# Degree of spin polarisation near the Fermi level, net spin moment per atom and density of states near the Fermi level of crystals that contain titanium: calculated values

For 10 crystals that contain titanium, the degree of spin polarisation near the Fermi level, net spin moment per atom and density of states near the Fermi level given here were obtained from calculations with r2SCAN, performed in VASP 6.6.1. Prior to these calculations, the structures were relaxed with PBE+D3(BJ). Of the quantities listed, the mean atomic mass alone is taken from the formula and not from the calculations.

```
crystal,mean atomic mass (u),degree of spin polarisation (%),net moment per atom (μB),DOS within 0.2 eV of the Fermi level (states/eV per atom)
TiPtTe4 (P2/m),126,39.8,0.0,0.5
TiPTe3 (R-3),92,23.3,0.2,0.4
TiWTe2S2 (P-6m2),92,38.2,0.0,0.6
TiReSe3S (P3m1),84,47.1,0.1,0.5
TiReSe2S2 (P-6m2),76,81.6,0.2,0.5
TiWTeS3 (P3m1),76,59.8,0.1,0.4
TiBr3 (R-3),72,100.0,0.2,0.7
TiPSe3 (R-3),63,11.9,0.2,0.3
TiReS4 (P-6m2),60,63.7,0.1,0.5
TiPS3 (R-3),35,37.9,0.2,0.2
```

In general, the density of states near the Fermi level tends to be higher where the degree of spin polarisation near the Fermi level is higher. One deviation concerns TiWTeS3 and TiWTe2S2. The degree of spin polarisation near the Fermi level is higher for TiWTeS3, at 59.8 % against 38.2 %, but the density of states near the Fermi level of TiWTeS3, 0.4 states/eV per atom, is lower than that of TiWTe2S2, 0.6 states/eV per atom. The values of the density of states near the Fermi level span the interval between 0.2 states/eV per atom, found for TiPS3, and 0.7 states/eV per atom, found for TiBr3. A comparison of averages gives a mean density of states near the Fermi level of 0.3 states/eV per atom for the 3 crystals that contain phosphorus, against 0.5 states/eV per atom for all other entries.